Volume per atom and formation energy of crystals of three elements

For 12 crystals of three elements, we calculated the volume per atom and formation energy. The calculations used MACE-MPA-0+D3(BJ) and were carried out in MACE. The mean atomic mass comes from the formula alone, not from the calculations.

| crystal | structure | volume per atom (Å³) | formation energy (eV/atom) | mean atomic mass (u) |
|---|---|---|---|---|
| In8AsP7 | Cm | 26.25 | −0.18 | 75.64 |
| Sb2Se2S | Pnma | 26.48 | −0.31 | 86.70 |
| BiSbS3 | R3m | 24.77 | −0.41 | 85.38 |
| Bi3SbSe6 | R-3m | 27.79 | −0.41 | 122.25 |
| GaInSe2 | Cm | 27.29 | −0.55 | 85.62 |
| NaTlSe2 | R-3m | 24.64 | −0.58 | 96.33 |
| Ag2TeO3 | Pma2 | 14.90 | −0.65 | 65.22 |
| HfSn4S10 | C2/m | 22.12 | −0.77 | 64.93 |
| SnSiO4 | I4_1md | 10.13 | −2.29 | 35.13 |
| TiGeO4 | P-42_1m | 9.96 | −2.53 | 30.75 |
| ZrSi3O8 | P3m1 | 20.11 | −2.93 | 25.29 |
| YNbO4 | C2/c | 12.59 | −3.31 | 40.97 |

In8AsP7 has the highest formation energy in the table. The lowest belongs to YNbO4. Crystals with a higher formation energy tend to have a larger volume per atom as well.

The tendency does not hold for In8AsP7 and Bi3SbSe6. Of the two, In8AsP7 has the higher formation energy, at −0.18 eV/atom compared with −0.41 eV/atom. But its volume per atom of 26.25 Å³ is smaller than the 27.79 Å³ of Bi3SbSe6. On average, the formation energy is −2.34 eV/atom for the 5 crystals that contain oxygen. For the rest, it is −0.46 eV/atom.